We calculated the elastic constant C12, elastic constant C33, shear modulus and band gap of 12 crystals of space group R3m that contain sulfur with LDA, using CP2K. The values are collected below.

```
crystal    C12 (GPa)  C33 (GPa)  shear modulus (GPa)  band gap (eV)
Hg2TeS          41.4       87.0                 13.3          0.000
Cd2TeS          40.1       85.5                 15.9          0.000
CdHgSeS         49.5       93.0                 16.0          0.000
In2SeS          26.2       36.7                 16.7          0.356
MgCdSeS         45.9       89.3                 17.4          1.427
Al4TeSe2S       25.0       33.5                 19.2          0.630
GaInS2          30.5       39.8                 20.8          0.825
CdPbSeS         52.2      124.5                 21.9          0.366
In2GeTe3S       35.0       49.3                 22.2          0.000
GeAs2Te3S       34.4       52.6                 28.2          0.000
ScBiTe2S        27.6       73.1                 29.6          0.159
Zn2TeS          43.5      125.4                 29.9          0.218
```

The elastic constant C33 varies without a clear pattern when the crystals are ordered by band gap. Among the 7 crystals that contain tellurium, the band gap averages 0.144 eV. The other crystals average 0.595 eV.